## Overview of the calculated surface energy and mean nearest-neighbour distance of films with (100) faces

For 12 films with (100) faces, the surface energy and mean nearest-neighbour distance were calculated with PET-OMat-S. The calculations were performed with UPET 0.3.1, and the results are collected in the table.

| crystal | crystal structure | film | surface energy (J/m²) | mean nearest-neighbour distance (Å) |
|---|---|---|---|---|
| Ta2NbAl9(100) | C2/m | 20.4 Å | 1.62 | 2.7062 |
| CaPd2Ge2(100) | I4/mmm | 4.4 Å | 0.81 | 2.5619 |
| In3AsP2(100) | I-4m2 | 4.3 Å | 0.43 | 2.5404 |
| SrCu2S2(100) | I4/mmm | 11.2 Å | 0.77 | 2.4213 |
| Ga2InAs2P(100) | I-4m2 | 4.0 Å | 0.43 | 2.4112 |
| Fe2SiGe(100) | P2_1 | 4.6 Å | 1.44 | 2.3352 |
| Zn5TeSeS3(100) | Imm2 | 3.9 Å | 0.24 | 2.3281 |
| TiTaCo2Si2(100) | Pmn2_1 | 3.6 Å | 2.18 | 2.3122 |
| Be3Ni(100) | I4/mmm | 4.7 Å | 2.29 | 2.1762 |
| LiAuO(100) | I4/mmm | 4.6 Å | 1.46 | 1.9369 |
| AlFeF5(100) | Immm | 5.4 Å | 0.72 | 1.8287 |
| BAsO4(100) | I-4 | 9.0 Å | 1.33 | 1.5185 |

When the crystals are compared by mean nearest-neighbour distance, no consistent trend in the surface energy is observed.